**Work function and density of states near the Fermi level for films with (001) faces**

The table lists the work function and density of states near the Fermi level of 8 films with (001) faces, calculated with vdW-DF-cx in VASP. Structures come from an earlier relaxation with PBEsol.

```
crystal        crystal structure                    film  work function (eV)  DOS within 0.2 eV of the Fermi level (states/eV per atom)
MoSi2(001)                I4/mmm                  11.7 Å                 4.6                                                        0.3
Ni2PtSi3(001)                  –  8 Å, Pt at the surface                 4.9                                                        0.4
CoNi2Si3(001)                  –  8 Å, Co at the surface                 4.7                                                        0.4
BaNiS2(001)               P4/nmm                   8.8 Å                 4.1                                                        0.5
NiSi(001)                   Pnma                   5.5 Å                 4.4                                                        0.6
TiNi2Si3(001)                  –  8 Å, Ti at the surface                 4.4                                                        0.7
TiGe2(001)                  Fddd                  10.9 Å                 4.2                                                        0.7
TiSi2(001)                  Fddd                   4.2 Å                 4.1                                                        0.8
```

TiSi2(001) has the highest density of states near the Fermi level, at 0.8 states/eV per atom. MoSi2(001) has the lowest, at 0.3 states/eV per atom. There is a general tendency for the work function to be smaller in crystals where the density of states near the Fermi level is higher. TiNi2Si3(001) goes against this tendency. Its density of states near the Fermi level is higher than that of BaNiS2(001) (0.7 states/eV per atom against 0.5 states/eV per atom), yet its work function is larger (4.4 eV against 4.1 eV). Crystals that contain titanium (3 of them) average 0.7 states/eV per atom in density of states near the Fermi level, compared with 0.4 states/eV per atom for the remaining entries.